### Calculated density, formation energy and lattice parameter a for crystals of space group P-3m1 that contain tellurium

Values of density, formation energy and lattice parameter a for 7 crystals of space group P-3m1 that contain tellurium. They were calculated in SIESTA with vdW-DF-cx. Unlike the other columns, the mean atomic mass is derived from the formula.

```
crystal   density (g/cm³)  formation energy (eV/atom)  mean atomic mass (u)   a (Å)
Al2TeSe              3.86                       -0.53                    65  3.9269
Ga2TeSe              5.20                       -0.44                    87  3.9531
Sc4GeTe7             5.52                       -1.05                    95  4.1018
In2TeSe              5.56                       -0.38                   109  4.1982
GeSb4Te7             6.43                       -0.14                   121  4.2928
ZnSn2Te3             6.51                       -0.26                   114  4.3525
GeBi4Te7             7.59                       -0.22                   150  4.3758
```

For lattice parameter a, the top value is 4.3758 Å, for GeBi4Te7. The bottom value is 3.9269 Å, for Al2TeSe. Sorted by density, the crystals stand in the same order as sorted by lattice parameter a. There is no exception.